# Crystals of four elements: degree of spin polarisation near the Fermi level and density of states near the Fermi level

For a first look at crystals of four elements, the table shows the degree of spin polarisation near the Fermi level and density of states near the Fermi level of 14 of them, as calculated with PBE in GPAW. The crystal structures themselves come from an earlier relaxation with PBEsol, a separate method. One column is different from the rest: the mean atomic mass follows from the formula and is not a calculated result.

<table>
<tr><th>crystal</th><th>structure</th><th>degree of spin polarisation (%)</th><th>DOS within 0.2 eV of the Fermi level (states/eV per atom)</th><th>mean atomic mass (u)</th></tr>
<tr><td>CaCoNiBi2</td><td>I-4m2</td><td>40.5</td><td>0.857</td><td>115.1</td></tr>
<tr><td>Cr3PtTe3Se</td><td>P3m1</td><td>45.1</td><td>0.575</td><td>101.6</td></tr>
<tr><td>Cd6PtRuC2</td><td>P4/mmm</td><td>36.7</td><td>0.642</td><td>99.5</td></tr>
<tr><td>Ti2Sn2Pb3C3</td><td>P3m1</td><td>25.4</td><td>0.727</td><td>99.1</td></tr>
<tr><td>TaRuPb2O6</td><td>P4/mmm</td><td>30.6</td><td>0.343</td><td>79.2</td></tr>
<tr><td>Y2AlFe2Sb</td><td>Amm2</td><td>8.8</td><td>0.968</td><td>73.0</td></tr>
<tr><td>VPb2SbO6</td><td>Pmm2</td><td>64.6</td><td>0.231</td><td>68.3</td></tr>
<tr><td>Ba2TaRuO6</td><td>Fm-3m</td><td>82.8</td><td>0.345</td><td>65.3</td></tr>
<tr><td>VCuTeO</td><td>P4/nmm</td><td>76.0</td><td>0.462</td><td>64.5</td></tr>
<tr><td>Sr2CuWO6</td><td>Fm-3m</td><td>96.3</td><td>0.191</td><td>51.9</td></tr>
<tr><td>ZrHfVO6</td><td>P3m1</td><td>100.0</td><td>0.306</td><td>46.3</td></tr>
<tr><td>AlFeSb2O6</td><td>C2/m</td><td>63.4</td><td>0.296</td><td>42.2</td></tr>
<tr><td>MnCo2NiB2</td><td>Cm</td><td>24.6</td><td>0.997</td><td>42.2</td></tr>
<tr><td>TiCrCN</td><td>R3m</td><td>43.0</td><td>0.697</td><td>31.5</td></tr>
</table>

Crystals with a higher degree of spin polarisation near the Fermi level mostly have a lower density of states near the Fermi level. Cr3PtTe3Se and TaRuPb2O6 go against this. With 45.1 %, Cr3PtTe3Se has the higher degree of spin polarisation near the Fermi level (for TaRuPb2O6 it is 30.6 %), but the density of states near the Fermi level of Cr3PtTe3Se, 0.575 states/eV per atom, is higher than that of TaRuPb2O6, 0.343 states/eV per atom.